**Project table of films that contain titanium with surface energy and mean nearest-neighbour distance**

Below are calculated surface energy and mean nearest-neighbour distance for 9 films that contain titanium. The method throughout is PBE, and the code is Quantum ESPRESSO.

```
crystal        crystal structure    film  surface energy (J/m²)  mean nearest-neighbour distance (Å)
TiVO4(100)                  Cmmm   6.5 Å                    0.2                               1.8317
Ti2N2O(010)                   Cc   7.7 Å                    1.1                               1.8802
ZrTi2N3(110)              I4/mmm   6.6 Å                    1.2                               2.0831
Ti3NbN4(100)              I4/mmm   4.3 Å                    1.2                               2.0836
Ti3Al2Cu(001)               P2/m  13.6 Å                    1.7                               2.6832
TiPtSi(110)         half-Heusler   8.3 Å                    2.1                               2.4781
TiNiGe(010)                 Pnma   7.5 Å                    2.2                               2.4078
TiSi(100)                   Pnma   6.5 Å                    2.3                               2.4474
ZrTiN(010)                  Cmmm   3.8 Å                    2.3                               2.1148
```

Ti3NbN4(100) and ZrTiN(010) have nearly the same mean nearest-neighbour distance, 2.0836 Å and 2.1148 Å, but clearly different values of the surface energy, 1.2 J/m² and 2.3 J/m². Crystals with a larger mean nearest-neighbour distance tend to have a higher surface energy as well, though this is a tendency and not a strict rule. Take Ti3Al2Cu(001) (mean nearest-neighbour distance 2.6832 Å, surface energy 1.7 J/m²) and ZrTiN(010) (mean nearest-neighbour distance 2.1148 Å, surface energy 2.3 J/m²). The first has the larger mean nearest-neighbour distance, but its surface energy is lower, which goes against the trend.